Crystals of space group I4/mmm that contain germanium: volume per atom and longitudinal speed of sound

The table holds calculated volume per atom and longitudinal speed of sound for 11 crystals of space group I4/mmm that contain germanium. The method was PBEsol, and the program was the unnamed code.

```
crystal      volume per atom (Å³)  longitudinal speed of sound (km/s)
FeSiGe                       13.1                                6.82
Sc2Al4FeGe2                  16.7                                6.37
NbGe2                        16.0                                6.23
WGe2                         14.9                                5.62
Ni3PtSi4Ge4                  14.9                                5.15
ThRu2Ge2                     17.8                                5.00
CoGe2                        13.8                                4.64
ThOs2Ge2                     18.0                                4.54
ThPd2Ge2                     18.5                                4.48
ThGeSe                       23.3                                4.35
ThGeTe                       26.3                                4.04
```

Of all the crystals, FeSiGe has the highest longitudinal speed of sound. It is 6.82 km/s. At the other end stands ThGeTe, with 4.04 km/s. Crystals with a larger volume per atom mostly have a lower longitudinal speed of sound. The trend fails for Sc2Al4FeGe2 and CoGe2. Their volume per atom values are 16.7 Å³ and 13.8 Å³. Their longitudinal speed of sound values are 6.37 km/s and 4.64 km/s. The longitudinal speed of sound of Sc2Al4FeGe2 is higher, although its volume per atom is larger. Take the 5 crystals that contain thorium. Their longitudinal speed of sound is 4.48 km/s on average. The remaining crystals average 5.80 km/s.